Data set of sheets that contain antimony with minimum direct gap and interlayer binding energy

This table lists 7 sheets that contain antimony with their minimum direct gap and interlayer binding energy. All values were calculated with rev-vdW-DF2 in VASP.

| crystal | form | minimum direct gap (eV) | binding energy of the two layers (J/m²) |
|---|---|---|---|
| Ge2BiSbSe5 | parallel, Se over Se | 0.614 | 0.191 |
| SnBiSbS4 | parallel, S over Sb | 0.630 | 0.274 |
| BiSbSe3 | turned 180°, Se over Sb | 0.463 | 0.319 |
| PbSb2Te4 | turned 180°, Te over Sb | 0.447 | 0.335 |
| Ge2Sb2S5 | parallel, S over a deeper S | 0.468 | 0.304 |
| SnSb2Te4 | parallel, Te over a deeper Te | 0.342 | 0.357 |
| SnBiSbTe4 | parallel, Te over Te | 0.773 | 0.183 |

The largest minimum direct gap in the table belongs to SnBiSbTe4, at 0.773 eV, and the smallest to SnSb2Te4, at 0.342 eV. Sorting by minimum direct gap brings out a trend: the interlayer binding energy is mostly lower where the minimum direct gap is larger, even if not in every case. For SnBiSbS4 and Ge2BiSbSe5 the tendency is reversed: minimum direct gap 0.630 eV against 0.614 eV, interlayer binding energy 0.274 J/m² against 0.191 J/m², so SnBiSbS4 has the larger minimum direct gap but the higher interlayer binding energy. The 4 crystals that contain bismuth have a mean minimum direct gap of 0.620 eV. For the others, the mean is 0.419 eV.